### Minimum direct gaps for crystals of space group C2/m that contain oxygen

Using VASP 6.6.1 with AM05, we calculated the minimum direct gaps of 6 crystals of space group C2/m that contain oxygen, and the results are collected in the table. Prior to these calculations, PBE was used to relax the structures. Mean atomic mass is not a calculated result but follows from the chemical formula.

```
crystal     minimum direct gap (eV)  mean atomic mass (u)
LuInO3                        2.627                  67.6
Pb2SO5                        3.234                  65.8
AlIn2Cu3O6                    1.183                  45.3
Ga2O3                         2.025                  37.5
MgGeO3                        2.768                  29.0
Mg2As2O7                      3.007                  28.2
```

Between minimum direct gap and mean atomic mass, the table shows no evident link. Values of minimum direct gap range from 1.183 eV for AlIn2Cu3O6 up to 3.234 eV for Pb2SO5.